I ran SevenNet-0 calculations in SevenNet for 11 crystals of space group I4/mmm that contain tungsten, and the table collects their volume per atom and formation energy. The mean atomic mass needs no calculation and follows directly from each formula.

```json
[
  {"crystal": "WSi2", "volume per atom (Å³)": 13.702, "mean atomic mass (u)": 80.0, "formation energy (eV/atom)": -0.41},
  {"crystal": "ZrW2N3", "volume per atom (Å³)": 10.938, "mean atomic mass (u)": 83.5, "formation energy (eV/atom)": -0.46},
  {"crystal": "Nb2W2C3", "volume per atom (Å³)": 12.296, "mean atomic mass (u)": 84.2, "formation energy (eV/atom)": -0.28},
  {"crystal": "W4N3", "volume per atom (Å³)": 11.287, "mean atomic mass (u)": 111.1, "formation energy (eV/atom)": -0.12},
  {"crystal": "Ti2W3", "volume per atom (Å³)": 16.044, "mean atomic mass (u)": 129.5, "formation energy (eV/atom)": -0.12},
  {"crystal": "TiW2", "volume per atom (Å³)": 15.926, "mean atomic mass (u)": 138.5, "formation energy (eV/atom)": -0.28},
  {"crystal": "Nb2W3", "volume per atom (Å³)": 16.939, "mean atomic mass (u)": 147.5, "formation energy (eV/atom)": -0.09},
  {"crystal": "TaW2Mo2", "volume per atom (Å³)": 16.581, "mean atomic mass (u)": 148.1, "formation energy (eV/atom)": -0.13},
  {"crystal": "W3Mo2", "volume per atom (Å³)": 16.144, "mean atomic mass (u)": 148.7, "formation energy (eV/atom)": -0.01},
  {"crystal": "NbW2", "volume per atom (Å³)": 16.808, "mean atomic mass (u)": 153.5, "formation energy (eV/atom)": -0.17},
  {"crystal": "TaW2", "volume per atom (Å³)": 16.754, "mean atomic mass (u)": 182.9, "formation energy (eV/atom)": -0.23}
]
```

The largest volume per atom in the table belongs to Nb2W3 (16.939 Å³), the smallest to ZrW2N3 (10.938 Å³). Sorting by mean atomic mass puts the crystals roughly, but not exactly, in order of rising volume per atom. One case against the trend: for W4N3 the mean atomic mass is 111.1 u and the volume per atom is 11.287 Å³, for WSi2 the mean atomic mass is 80.0 u and the volume per atom is 13.702 Å³. The higher mean atomic mass here comes with the smaller volume per atom. I also found W3Mo2 and Nb2W3 going against it. With 148.7 u against 147.5 u, W3Mo2 has a higher mean atomic mass than Nb2W3, while its volume per atom of 16.144 Å³ is smaller than that of Nb2W3, which is 16.939 Å³.